**Computed maximum shift of a host atom, outward shift of the neighbours and gap between filled and empty levels for a set of point defects in crystals that contain germanium**

The table below lists the maximum shift of a host atom, outward shift of the neighbours and gap between filled and empty levels of 6 point defects in crystals that contain germanium, all calculated with r2SCAN in GPAW.

```
crystal   crystal structure                                      defect  max. shift of a host atom (Å)  mean outward shift of neighbours (Å)  gap between filled and empty levels (eV)
Ge2SiN4               I-42d                Ge vacancy, cell of 27 atoms                            0.1                                 0.054                                     0.479
Si11Ge                 Pmm2  Si vacancy (site 6 of 7), cell of 23 atoms                            0.2                                −0.098                                     0.000
Si15Ge                 Amm2  Si vacancy (site 3 of 8), cell of 31 atoms                            0.2                                −0.083                                     0.000
Si13Ge3                 R3m  Si vacancy (site 3 of 5), cell of 31 atoms                            0.9                                 0.204                                     0.464
Si3Ge3N8                 C2   N vacancy (site 3 of 4), cell of 27 atoms                            0.3                                −0.041                                     0.789
Si3Ge2                 R-3m  Si vacancy (site 2 of 3), cell of 29 atoms                            2.2                                −0.566                                     0.000
```

As a rule, crystals with a larger gap between filled and empty levels also tend to have a larger outward shift of the neighbours, though the tendency is not strict. The tendency breaks down for the N vacancy in Si3Ge3N8 and the Si vacancy in Si13Ge3: the N vacancy in Si3Ge3N8 has the larger gap between filled and empty levels of the two (0.789 eV against 0.464 eV), yet its outward shift of the neighbours (−0.041 Å) is smaller than that of the Si vacancy in Si13Ge3 (0.204 Å).